Computed surface energy and mean nearest-neighbour distance for a set of films with (110) faces

The table below lists the surface energy and mean nearest-neighbour distance of 19 films with (110) faces, calculated with MACE-MPA-0 in MACE.

```
crystal           crystal structure    film  surface energy (J/m²)  mean nearest-neighbour distance (Å)
Sn(110)                    I4_1/amd  12.6 Å                   0.47                                3.043
ScAg(110)                 CsCl type   9.6 Å                   1.05                                2.891
SnSe(110)                 rock salt   8.4 Å                   0.15                                2.797
Mo(110)                         bcc  13.4 Å                   2.75                                2.691
IrRu(110)                    P4/mmm   5.7 Å                   3.02                                2.658
In4Ni(110)                     Ccce   5.6 Å                   0.43                                2.625
Mn2ZnAl(110)                 P4/mmm   5.7 Å                   1.66                                2.582
NiRu3(110)                   Cmc2_1  13.5 Å                   2.94                                2.571
ThGa4Co(110)                   Cmcm   8.0 Å                   1.22                                2.520
Fe2CoRh(110)                Heusler   8.2 Å                   2.12                                2.507
MnAlNiSi(110)                 F-43m   4.0 Å                   1.19                                2.428
Fe3Si(110)                    Fm-3m   5.9 Å                   2.20                                2.419
Li2S(110)              antifluorite   8.0 Å                   0.49                                2.414
TiNiGe(110)            half-Heusler   9.9 Å                   1.82                                2.382
CdO(110)                  rock salt   5.0 Å                   1.16                                2.342
Ti3Co2NiSi3(110)               Amm2   5.2 Å                   2.55                                2.328
NbC(110)                  rock salt  14.3 Å                   2.44                                2.201
V2CN(110)                    P4/mmm   6.2 Å                   1.21                                1.993
InAlN2(110)                   I-42d   6.6 Å                   1.67                                1.912
```

Within this set, knowing the surface energy of a crystal says little about its mean nearest-neighbour distance. In terms of surface energy, the extremes are IrRu(110) (3.02 J/m²) and SnSe(110) (0.15 J/m²).